The table lists 12 crystals of space group R3c that contain oxygen. For each, it gives the lattice parameter c and density. The values were calculated with vdW-DF-C09 in SIESTA.

```
crystal,c (Å),density (g/cm³)
LiTaO3,13.7415,7.42
ScBiO3,14.2329,7.42
ScAlO3,13.1097,4.06
AlBiO3,13.1367,8.58
ScGaO3,13.7500,5.03
LiNbO3,13.8087,4.64
TaAgO3,13.7559,9.27
LaBiO3,14.9162,7.82
LuAlO3,12.6254,8.29
RuBiO3,12.4925,9.90
NaNbO3,13.6816,4.56
BiFeO3,13.5208,8.58
```

The lattice parameter c ranged from 12.4925 Å for RuBiO3 to 14.9162 Å for LaBiO3. In these crystals, the density did not follow the lattice parameter c in any clear way.

The 3 crystals that contain aluminium had a mean lattice parameter c of 12.9573 Å. The others averaged 13.7667 Å. Compare LiNbO3 with TaAgO3. Their lattice parameter c values were close, 13.8087 Å and 13.7559 Å. Their density values, 4.64 g/cm³ and 9.27 g/cm³, were clearly apart.